Table of maximum atomic spin moment and formation energy for crystals that contain oxygen

I calculated the maximum atomic spin moment and formation energy of 13 crystals that contain oxygen with PBE in Quantum ESPRESSO, and the table below lists the results. Unlike the other columns, the mean atomic mass is not computed but read off the formula.

```
crystal              max. spin moment of an atom (μB)  formation energy (eV/atom)  mean atomic mass (u)
LiHfFeO4 (I-4m2)                                 3.64                       -2.39                 43.61
Mn2NiSnO6 (R3)                                   3.64                       -1.33                 38.33
Sr2MnFeO6 (P4/mmm)                               2.80                       -2.11                 38.20
CoGeSnO4 (Pm)                                    2.30                       -1.01                 44.90
La2CrO4 (I4/mmm)                                 2.19                       -2.75                 56.26
La3Al2FeO9 (P4/mmm)                              1.98                       -2.95                 44.70
TiBO3 (R-3c)                                     0.74                       -2.58                 21.33
CdCoO3 (R-3)                                     0.70                       -0.94                 43.87
Ca2NbRuO6 (I4/m)                                 0.59                       -2.39                 37.01
Na2CuC2O6 (P2_1/c)                               0.59                       -1.47                 20.87
TiTaO4 (I4_1md)                                  0.53                       -2.86                 48.80
CuO2 (Fd-3m)                                     0.35                       -0.04                 31.85
Zn2CuO3 (P3m1)                                   0.00                       -1.05                 40.38
```

In these crystals the maximum atomic spin moment and the mean atomic mass look unrelated. Averaged over the 3 crystals that contain iron, the maximum atomic spin moment is 2.81 μB. For the rest it is 1.16 μB.